For 9 crystals that contain magnesium, the band gap, density and mean nearest-neighbour distance were calculated in GPAW at the r2SCAN level and are listed in the table.

| crystal | band gap (eV) | density (g/cm³) | mean nearest-neighbour distance (Å) |
|---|---|---|---|
| Li2MgCd (F-43m) | 0.00 | 3.2 | 2.925 |
| LiMg2Ge (Heusler) | 0.00 | 2.8 | 2.897 |
| Mg3HgTe2Se2 (Pmmm) | 0.00 | 5.8 | 2.845 |
| MgCuSb (half-Heusler) | 0.00 | 5.9 | 2.680 |
| MgZnPI (Pmm2) | 1.83 | 3.7 | 2.478 |
| Mg2Zn4Se3S3 (P3m1) | 2.28 | 4.0 | 2.402 |
| MgH2 (Pbcn) | 4.29 | 1.5 | 1.906 |
| Sr2MgSi2O7 (P-42_1m) | 5.28 | 3.7 | 1.811 |
| MgH4Cl2O2 (C2/m) | 6.14 | 1.9 | 1.370 |

Crystals with a larger mean nearest-neighbour distance mostly have a smaller band gap.